Work function and density of states near the Fermi level for films with (001) faces

The table below lists the work function and density of states near the Fermi level of 6 films with (001) faces, calculated with RPBE in Quantum ESPRESSO. The crystal structures were relaxed with PBEsol before these calculations.

```
crystal      crystal structure    film  work function (eV)  DOS within 0.2 eV of the Fermi level (states/eV per atom)
Pt(001)                    fcc  13.7 Å                5.50                                                        1.9
PtSi(001)                 Pnma   8.9 Å                4.71                                                        0.4
NiSi(001)                 Pnma   8.3 Å                4.30                                                        0.4
Ta2C(001)                 Pbcn  10.7 Å                3.44                                                        0.5
Ti3CN2(001)             I4/mmm   6.4 Å                2.68                                                        0.3
TiN(001)             rock salt   8.4 Å                2.53                                                        0.6
```

In this set of crystals, the work function does not follow the density of states near the Fermi level in any clear way. For density of states near the Fermi level, the extremes are Pt(001) with 1.9 states/eV per atom and Ti3CN2(001) with 0.3 states/eV per atom.